Effective electron mass and band gap across crystals that contain titanium

The numbers below are calculated, not measured. They give effective electron mass and band gap for 6 crystals that contain titanium, from RPBE runs in SIESTA 5.4.2. All crystal structures come from an earlier relaxation with PBEsol. The mean atomic mass column comes straight from the formula, not from the calculations. Keep in mind that RPBE tends to give smaller band gaps than measurements do.

```
crystal    structure  electron mass (mₑ)  band gap (eV)  mean atomic mass (u)
Zr2HfTiO8       P2/m               1.292           1.83                    45
Ba2TiSnO6      Fm-3m               0.470           2.93                    54
HfTiGe2O6       I4mm               0.445           1.59                    47
SrTiO3          Imma               0.593           1.97                    37
Mg2HfTiO6       I4mm               0.490           3.10                    37
Ba2TiSnO6     P4/mmm               0.682           1.88                    54
```

There is no clear trend between mean atomic mass and effective electron mass in these crystals. Zr2HfTiO8 has the largest effective electron mass, at 1.292 mₑ. HfTiGe2O6 has the smallest, at 0.445 mₑ.